## Table of band gaps: crystals of space group C2/m

Below are the band gaps of 11 crystals of space group C2/m, as calculated using PBE in GPAW with local orbitals. The crystal structures were relaxed beforehand with PBEsol. Unlike the other columns, the mean atomic mass is fixed by the formula and not calculated.

| crystal | mean atomic mass (u) | band gap (eV) |
|---|---|---|
| In2ICl | 98 | 1.089 |
| Al2O3 | 20 | 4.523 |
| ScInO3 | 42 | 2.901 |
| GaInO3 | 47 | 1.361 |
| Sc2Si2O7 | 23 | 4.296 |
| In2IBr | 109 | 0.916 |
| AlInO3 | 38 | 2.050 |
| Ti3SiSe8 | 67 | 0.000 |
| Ga2O3 | 37 | 2.187 |
| Ge3Sn | 84 | 0.000 |
| ScInN2 | 47 | 1.647 |

Splitting the table, the 6 crystals that contain oxygen give a mean band gap of 2.886 eV and the others 0.730 eV. On the whole, crystals with a higher mean atomic mass have a smaller band gap. This does not hold for every pair. In2ICl has the higher mean atomic mass (98 u against 67 u for Ti3SiSe8), yet its band gap is larger: 1.089 eV against 0.000 eV.

Band gaps calculated with PBE are usually smaller than measured ones.